**Crystals with the bcc structure and their calculated Fermi velocity and density of states near the Fermi level**

PBEsol calculations with Elk 10.4.9 were performed for 18 crystals with the bcc structure, and the resulting Fermi velocity and density of states near the Fermi level are given in the table. All calculations were carried out on structures previously relaxed with PBE.

| crystal | mean Fermi velocity (×10⁵ m/s) | DOS within 0.2 eV of the Fermi level (states/eV per atom) |
|---|---|---|
| Au | 13.6 | 0.30 |
| Cu | 10.6 | 0.32 |
| Mg | 11.4 | 0.44 |
| W | 8.0 | 0.46 |
| Li | 8.4 | 0.48 |
| In | 14.2 | 0.48 |
| Tl | 11.4 | 0.51 |
| Mo | 7.8 | 0.63 |
| K | 8.3 | 0.75 |
| Ta | 5.9 | 1.36 |
| Co | 3.1 | 1.53 |
| Nb | 5.5 | 1.54 |
| V | 3.9 | 1.78 |
| Hf | 3.9 | 1.89 |
| Ir | 3.7 | 1.89 |
| Ti | 2.9 | 2.29 |
| La | 2.9 | 2.95 |
| Nd | 1.0 | 8.20 |

The Fermi velocities range from 1.0 ×10⁵ m/s for Nd to 14.2 ×10⁵ m/s for In. A broad inverse correlation between density of states near the Fermi level and Fermi velocity is observed, with a higher density of states near the Fermi level mostly going together with a lower Fermi velocity. An exception is provided by In and Cu: In has the higher density of states near the Fermi level (0.48 states/eV per atom against 0.32 states/eV per atom), yet its Fermi velocity is higher (14.2 ×10⁵ m/s against 10.6 ×10⁵ m/s).